Let us work through a set of 10 crystals of two elements. Their volume per atom and Fermi velocity were calculated with CP2K at the PBE+D3(BJ) level and are listed below. The mean atomic mass is not a result of the calculations. It follows directly from the chemical formula.

```
crystal,structure,volume per atom (Å³),mean atomic mass (u),mean Fermi velocity (×10⁵ m/s)
CaSi,zinc blende,38.12,34.1,1.31
LiCd2,P6/mmm,20.05,77.3,10.85
LiPb,CsCl type,21.65,107.1,14.69
CaGa,Cmcm,24.74,54.9,5.59
LiZn2,P6/mmm,14.25,45.9,10.61
MgAg,CsCl type,17.78,66.1,13.53
CaGe,Cmcm,24.12,56.4,4.27
LaC2,I4/mmm,16.75,54.3,8.37
CaSe3,Pmm2,25.40,69.2,13.02
In2Cu,I4/mmm,20.12,97.7,12.70
```

As a rule, Fermi velocity and mean atomic mass move together in this table. A higher Fermi velocity tends to come with a higher mean atomic mass, though not in every case. A departure from this is found for LiZn2 and CaGe. Although the Fermi velocity of LiZn2 is higher (10.61 ×10⁵ m/s versus 4.27 ×10⁵ m/s), its mean atomic mass is lower (45.9 u versus 56.4 u). Reading down the Fermi velocity column, LiPb has the highest value at 14.69 ×10⁵ m/s, and CaSi has the lowest at 1.31 ×10⁵ m/s.